The table below lists the refractive index and effective electron mass of 10 crystals of space group Cmcm, calculated with PBEsol in the unnamed plane-wave code.

```
crystal   long-wavelength refractive index  electron mass (mₑ)
MgZr2O5                                2.0                 1.5
ZrAl2O5                                1.9                 1.5
ThCuAgS3                               3.0                 1.0
LiBF4                                  1.4                 0.7
BaSr2O3                                2.1                 0.7
BaCaSO                                 2.2                 0.7
RbBF4                                  1.3                 0.6
CaSeO4                                 1.7                 0.6
CaTeO4                                 1.9                 0.5
BaCdSO                                 2.4                 0.2
```

In this table, the effective electron mass and the refractive index show no clear relation. If we take only the 3 crystals that contain barium, the mean effective electron mass is 0.5 mₑ, compared with 0.9 mₑ for the remaining ones.